## Crystals of two elements and their calculated density and minimum direct gap

We consider 7 crystals of two elements. Their density and minimum direct gap were calculated at the N12 level with VASP 6.6.1 and are listed in the table.

\begin{tabular}{lrr}
\hline
crystal & density (g/cm³) & minimum direct gap (eV) \\
\hline
SiO2 (C222\_1) & 2.075 & 6.187 \\
AlN (R3m) & 3.369 & 4.415 \\
BeO (rock salt) & 3.576 & 9.112 \\
BaS2 (Immm) & 3.763 & 1.517 \\
ZnTe (wurtzite) & 5.674 & 1.325 \\
FeSi (P2\_13) & 6.407 & 0.206 \\
Ga3Fe (P4\_2/mnm) & 7.204 & 0.636 \\
\hline
\end{tabular}

Crystals with a larger minimum direct gap tend to have a lower density, although the trend is not strict. BeO runs against this trend. Its minimum direct gap is larger than that of SiO2 (9.112 eV against 6.187 eV), yet its density is higher (3.576 g/cm³ against 2.075 g/cm³). Of all entries, Ga3Fe shows the highest density and SiO2 the lowest, at 7.204 g/cm³ and 2.075 g/cm³ respectively.